Calculated effective hole mass and band gap of crystals of three elements

For 6 crystals of three elements, we calculated the effective hole mass and band gap with r2SCAN, using the unnamed plane-wave code, and gathered the results in the table. Before these calculations, the structures had been relaxed with r2SCAN+D3(BJ).

| crystal | structure | hole mass (mₑ) | band gap (eV) |
|---|---|---|---|
| Zr2SeS3 | Cm | 0.727 | 1.02 |
| Sn3SeS5 | R3 | 1.047 | 1.57 |
| Al2PN | P-6m2 | 1.394 | 1.03 |
| Hf3SeS5 | R3 | 0.755 | 1.26 |
| ZnSn3O4 | Pmm2 | 0.543 | 0.63 |
| MgSn3O4 | Pmm2 | 0.588 | 0.59 |

Sn3SeS5 has the largest band gap in the table, at 1.57 eV, and MgSn3O4 the smallest, at 0.59 eV. The band gap generally follows the effective hole mass. Crystals with a larger effective hole mass mostly show a larger band gap, even if not all of them do. The trend does not hold for Al2PN and Sn3SeS5. With 1.394 mₑ against 1.047 mₑ, Al2PN is the one whose effective hole mass is larger, but its band gap is smaller (1.03 eV against 1.57 eV). Split the table in two. The 3 crystals that contain sulfur average 1.28 eV in band gap, the others 0.75 eV.